Table of band gaps, crystals that contain hydrogen

For 12 crystals that contain hydrogen, the band gaps were calculated with optB88-vdW in VASP. The values are given below. Relaxation of the structures had been done with PBE in advance. Mean atomic masses are taken from the formulas, not from the calculations.

| crystal | structure | mean atomic mass (u) | band gap (eV) |
|---|---|---|---|
| HfVH3 | Cmcm | 46 | 0.00 |
| AlTlH4 | I-4m2 | 39 | 2.44 |
| LiCuHBr | R3m | 38 | 2.31 |
| VSnH3 | Cmcm | 35 | 0.00 |
| ZrVH3 | Cmcm | 29 | 0.00 |
| CsAlH4 | I-4m2 | 27 | 4.56 |
| SrMg2SnH8 | P-3m1 | 22 | 1.17 |
| SrMg2CdH8 | P-3m1 | 21 | 1.94 |
| FeNiH4 | Cmmm | 20 | 0.00 |
| RbAlH4 | I-4m2 | 19 | 4.19 |
| SrMg2FeH8 | P-3m1 | 17 | 1.75 |
| NaAlH4 | I-4m2 | 9 | 2.43 |

Similar band gap, different mean atomic mass: AlTlH4 has 2.44 eV and 39 u, NaAlH4 has 2.43 eV and 9 u. No tendency linking the mean atomic mass to the band gap can be made out from these values. Mean band gap: 3.41 eV for the 4 crystals that contain aluminium, 0.90 eV for all others.